This table holds calculated mean nearest-neighbour distance and band gap for 7 crystals of space group P23. The calculations were done in VASP at the PBEsol level. One column, the mean atomic mass, comes from the formula rather than from the calculations.

<table>
<tr><th>crystal</th><th>mean atomic mass (u)</th><th>mean nearest-neighbour distance (Å)</th><th>band gap (eV)</th></tr>
<tr><td>Ag6AsPO8</td><td>55.1</td><td>1.897</td><td>0.0</td></tr>
<tr><td>Au6AsPO8</td><td>88.5</td><td>1.904</td><td>0.0</td></tr>
<tr><td>Ag6SbAsO8</td><td>60.7</td><td>2.007</td><td>0.0</td></tr>
<tr><td>Cu6AsPO8</td><td>38.4</td><td>1.820</td><td>0.0</td></tr>
<tr><td>In6AsPO8</td><td>57.7</td><td>1.998</td><td>0.2</td></tr>
<tr><td>Na6AsPO8</td><td>23.2</td><td>1.889</td><td>3.3</td></tr>
<tr><td>Li6AsPO8</td><td>17.2</td><td>1.780</td><td>4.4</td></tr>
</table>

On the whole, a larger mean nearest-neighbour distance goes together with a higher mean atomic mass in this table. The tendency does not hold for Ag6SbAsO8 and Au6AsPO8. With 2.007 Å against 1.904 Å, Ag6SbAsO8 has the larger mean nearest-neighbour distance, but with 60.7 u against 88.5 u, its mean atomic mass is lower. The largest mean nearest-neighbour distance in the table belongs to Ag6SbAsO8, at 2.007 Å. The smallest belongs to Li6AsPO8, at 1.780 Å.